**Comparison of crystals of three elements by mean nearest-neighbour distance and minimum direct gap**

For 6 crystals of three elements, the table gives the mean nearest-neighbour distance and minimum direct gap. These are calculated values, obtained with HSE06+D3 in VASP.

| crystal | structure | mean nearest-neighbour distance (Å) | minimum direct gap (eV) |
|---|---|---|---|
| NbAlF8 | Amm2 | 1.755 | 6.466 |
| AlSbCl6 | C2/m | 2.206 | 4.609 |
| H3C4O | P2_1/c | 1.148 | 3.843 |
| AlIn2Se3 | P1 | 2.492 | 1.828 |
| Zr3HfSe12 | Cm | 2.523 | 1.391 |
| ZrSn3Se8 | P-3m1 | 2.697 | 1.016 |

- There is a general tendency for a larger mean nearest-neighbour distance to go with a smaller minimum direct gap. Do not expect it to hold for every pair.
- There are exceptions, NbAlF8 among them. Its mean nearest-neighbour distance (1.755 Å) is larger than that of H3C4O (1.148 Å), while its minimum direct gap (6.466 eV) is larger than that of H3C4O (3.843 eV).
- The mean nearest-neighbour distance spans a range from 1.148 Å for H3C4O up to 2.697 Å for ZrSn3Se8, which mark the smallest and largest values in the set.